# Results for crystals that contain magnesium: band gap, mean nearest-neighbour distance, effective hole mass and formation energy

The table below lists the band gap, mean nearest-neighbour distance, effective hole mass and formation energy of 11 crystals that contain magnesium. All values were calculated with PBEsol in VASP.

| crystal | structure | band gap (eV) | mean nearest-neighbour distance (Å) | hole mass (mₑ) | formation energy (eV/atom) |
|---|---|---|---|---|---|
| Mg3Cd5Hg2Se8S2 | Pm | 0.36 | 2.5682 | 0.17 | −0.6886 |
| Mg4Ta2S9 | P-3c1 | 0.99 | 2.4291 | 0.55 | −1.1482 |
| CaMg2AsP | P3m1 | 1.21 | 2.6807 | 0.29 | −0.9539 |
| Mg5Cd3S8 | P3m1 | 1.73 | 2.4627 | 0.56 | −1.1137 |
| Mg2CdSe2S | Imm2 | 1.96 | 2.4996 | 0.49 | −1.0377 |
| Mg2ZnAl2Si3N8 | Pm | 2.11 | 1.8116 | 0.97 | −1.1363 |
| CaMg2CdS4 | Cm | 2.46 | 2.4825 | 1.61 | −1.3114 |
| MgTiO3 | C2/m | 2.78 | 1.8959 | 2.15 | −3.0186 |
| MgZn3Si4N8 | P1 | 3.43 | 1.8180 | 1.14 | −1.0302 |
| Mg2GeH2O5 | Imm2 | 3.68 | 1.5228 | 5.83 | −1.9797 |
| MgHfAl2O6 | R32 | 3.79 | 1.9039 | 0.80 | −3.0962 |

The mean nearest-neighbour distance and the effective hole mass vary largely in opposite directions: a larger mean nearest-neighbour distance usually coincides with a smaller effective hole mass. A counterexample is provided by CaMg2CdS4 and MgHfAl2O6. With a mean nearest-neighbour distance of 2.4825 Å, CaMg2CdS4 exceeds the 1.9039 Å of MgHfAl2O6 in this respect, yet its effective hole mass is larger: 1.61 mₑ, as opposed to 0.80 mₑ for MgHfAl2O6. In the comparison of MgTiO3 with Mg2ZnAl2Si3N8, the expected relation is again not observed: MgTiO3 shows the larger mean nearest-neighbour distance (1.8959 Å versus 1.8116 Å), and yet its effective hole mass of 2.15 mₑ is larger than the value of 0.97 mₑ for Mg2ZnAl2Si3N8.